Below are 10 crystals of space group I2_12_12_1 that contain selenium with their lattice parameter a, lattice parameter b and band gap. Each value was computed in the unnamed plane-wave code at the PBEsol level.

| crystal | a (Å) | b (Å) | band gap (eV) |
|---|---|---|---|
| LiGaSeS | 5.616 | 5.7701 | 2.54 |
| LiInSeS | 5.720 | 5.8815 | 1.87 |
| AlAgSeS | 5.681 | 5.8400 | 1.47 |
| AlCuSeS | 5.394 | 5.4028 | 1.30 |
| AlAgTeSe | 6.040 | 6.1806 | 0.96 |
| AlAuSeS | 5.626 | 5.7151 | 0.61 |
| Zn2CdSe3 | 4.077 | 6.8909 | 0.25 |
| GaAgTeSe | 6.020 | 6.1848 | 0.23 |
| Zn2HgSe3 | 4.101 | 6.9316 | 0.00 |
| GaAuTeSe | 6.014 | 6.0666 | 0.00 |

Plotted against the lattice parameter a, the band gap shows no clear pattern. One element changes down a group: AlCuSeS 5.394 Å, AlAgSeS 5.681 Å, AlAuSeS 5.626 Å. The lattice parameter a does not move in one direction throughout. Band gaps calculated with PBEsol are usually smaller than measured ones.